Using SIESTA at the PW91 level, we obtained the lattice parameter a, lattice parameter b and density of 6 crystals of space group Pmn2_1 that contain germanium, as listed below.

```
crystal,a (Å),b (Å),density (g/cm³)
Ir2SiGe,3.420,5.660,13.114
Pt2SiGe,3.654,5.868,12.439
Pd2SiGe,3.452,5.873,8.118
CoNiGe2,3.402,5.372,8.029
Ni2SiGe,3.332,5.434,6.909
ZrTiGe2,3.876,6.929,6.614
```

At 3.876 Å, the lattice parameter a of ZrTiGe2 is the largest in the table. That of Ni2SiGe, 3.332 Å, is the smallest. A larger lattice parameter b is, for most entries, accompanied by a larger lattice parameter a. For Pd2SiGe and Pt2SiGe, the trend does not hold: the lattice parameter b is 5.873 Å for Pd2SiGe and 5.868 Å for Pt2SiGe, whereas the lattice parameter a is 3.452 Å and 3.654 Å, respectively, so the lattice parameter a of Pd2SiGe is smaller. For Ni2SiGe 3.332 Å, Pd2SiGe 3.452 Å, Pt2SiGe 3.654 Å, each step down the group raises the lattice parameter a.